Formation energy, band gap and volume per atom of crystals that contain strontium

Here we compare formation energy, band gap and volume per atom for 14 crystals that contain strontium. The values come from calculations with PW91, run in SIESTA 5.4.2. One column is different. The mean atomic mass comes from the formula, not from the calculations.

| crystal | structure | formation energy (eV/atom) | band gap (eV) | mean atomic mass (u) | volume per atom (Å³) |
|---|---|---|---|---|---|
| Sr2TaAlO6 | P4/mmm | −3.1696 | 1.017 | 48 | 12.4 |
| BaSrTi2O6 | Imm2 | −3.2917 | 2.083 | 42 | 12.8 |
| SrCaSn2O6 | P4/mmm | −2.1258 | 0.641 | 46 | 13.9 |
| Sr2ZrHfO6 | P4/mmm | −3.4454 | 3.341 | 54 | 14.4 |
| BaSrHf2O6 | Imm2 | −3.5011 | 3.788 | 68 | 14.5 |
| SrH2 | Pnma | −0.6989 | 3.138 | 30 | 15.0 |
| SrSi6 | Cmcm | −0.1102 | 0.000 | 37 | 19.7 |
| Sr6AlInN6 | P-6 | −0.9367 | 0.473 | 54 | 20.3 |
| Sr3InN3 | P6_3/m | −0.7558 | 0.371 | 60 | 20.8 |
| Sr2Cd5Pd5 | P-6m2 | −0.4967 | 0.000 | 106 | 21.6 |
| SrSi2Ge2 | P-3m1 | −0.1812 | 0.000 | 58 | 23.7 |
| SrCd2Si2 | P-3m1 | −0.0522 | 0.000 | 74 | 25.8 |
| SrBi3 | Cu3Au type | −0.5093 | 0.000 | 179 | 33.0 |
| Sr4GeTe4Se | R3m | −1.5363 | 1.059 | 101 | 34.4 |

In most cases, the volume per atom is larger when the mean atomic mass is higher. This is a tendency, not a law. Sr2TaAlO6 goes against this. Its mean atomic mass is higher than that of SrH2, 48 u against 30 u. Yet its volume per atom is smaller: 12.4 Å³ against 15.0 Å³. The largest volume per atom belongs to Sr4GeTe4Se (34.4 Å³). The smallest volume per atom belongs to Sr2TaAlO6 (12.4 Å³).